**Calculated volume per atom, density and density of states near the Fermi level across crystals that contain molybdenum**

Calculations with LAK in VASP 6.6.1 supplied the volume per atom, density and density of states near the Fermi level shown here for 14 crystals that contain molybdenum. Values of mean atomic mass follow from the formula alone.

```
crystal           structure  volume per atom (Å³)  mean atomic mass (u)  density (g/cm³)  DOS within 0.2 eV of the Fermi level (states/eV per atom)
AgMo                   Cmmm                 17.39                101.91            9.733                                                        0.7
CoRu5Mo2               Amm2                 14.12                 94.52           11.112                                                        0.8
NbCo2Mo                Cmmm                 13.84                 76.68            9.203                                                        0.9
TiCu2AgMo              I4mm                 15.33                 75.76            8.207                                                        0.9
BaMoO3     cubic perovskite                 13.75                 56.26            6.793                                                        0.4
W4Mo3                  Fmmm                 16.42                146.17           14.783                                                        0.4
TaW2Mo                F-43m                 16.74                161.15           15.988                                                        0.4
MoGe                  P2_13                 15.84                 84.29            8.836                                                        0.7
Ba2CoMoO6             Fm-3m                 13.52                 52.55            6.454                                                        0.5
Ga2Mo3               P4/mbm                 15.81                 85.46            8.979                                                        0.7
TaWMoAs3                 R3                 16.95                114.25           11.196                                                        0.6
ZrMo2           cubic Laves                 19.07                 94.37            8.216                                                        0.5
NbMo                   R-3m                 18.04                 94.43            8.690                                                        0.9
TaWMoN3                  R3                 10.61                 83.79           13.114                                                        0.5
```

Values of volume per atom range from 10.61 Å³ for TaWMoN3 up to 19.07 Å³ for ZrMo2. Across the table, mean atomic mass mostly increases along with volume per atom, so a larger volume per atom tends to mean a higher mean atomic mass. For ZrMo2 (volume per atom 19.07 Å³, mean atomic mass 94.37 u) and W4Mo3 (volume per atom 16.42 Å³, mean atomic mass 146.17 u), the tendency fails: the larger volume per atom belongs to ZrMo2, yet its mean atomic mass is lower. Also against the trend: MoGe has a larger volume per atom than CoRu5Mo2 (15.84 Å³ vs. 14.12 Å³) but a lower mean atomic mass (84.29 u vs. 94.52 u). TaW2Mo and TaWMoAs3 have nearly the same volume per atom (16.74 Å³ and 16.95 Å³) but clearly different mean atomic mass: 161.15 u against 114.25 u. Mean volume per atom: 13.83 Å³ for the 3 crystals that contain cobalt, 16.00 Å³ for the others.